# Computed ionisation energy and electron affinity of selected films with (11-20) faces

Using revPBE as implemented in GPAW, the ionisation energy and electron affinity of 15 films with (11-20) faces were calculated. The results are shown below. Structural relaxation had been done earlier, with PBE.

```
crystal	crystal structure	film	ionisation energy (eV)	electron affinity (eV)
BaSrF4(11-20)	R-3m	8.6 Å	6.29	0.889
Cs2O(11-20)	R-3m	10.7 Å	1.95	1.329
CaClF(11-20)	P6_3/mmc	5.9 Å	6.59	1.659
YAuS2(11-20)	P3m1	11.0 Å	3.99	3.251
MgZnO2(11-20)	P3m1	8.2 Å	5.58	3.402
TiSiC2(11-20)	P3m1	8.0 Å	4.27	3.468
ZnCdSeS(11-20)	P3m1	4.1 Å	6.04	3.481
Zr2Rh2BiSb(11-20)	R3m	4.5 Å	3.93	3.597
Zn3CdSe2S2(11-20)	P3m1	10.0 Å	5.67	3.857
AlIn2As3(11-20)	P3m1	8.5 Å	5.00	3.866
AlInSbP(11-20)	R3m	8.5 Å	4.84	3.887
MgSnBi2(11-20)	R3m	9.7 Å	4.18	4.035
MgHgS2(11-20)	R3m	8.3 Å	6.09	4.317
GaAlSb2(11-20)	R3m	6.6 Å	4.53	4.401
FeCuSeO(11-20)	P3m1	5.2 Å	4.72	4.611
```

The electron affinity does not follow the ionisation energy in any clear way here. The electron affinity is largest for FeCuSeO(11-20) and smallest for BaSrF4(11-20), with values of 4.611 eV and 0.889 eV.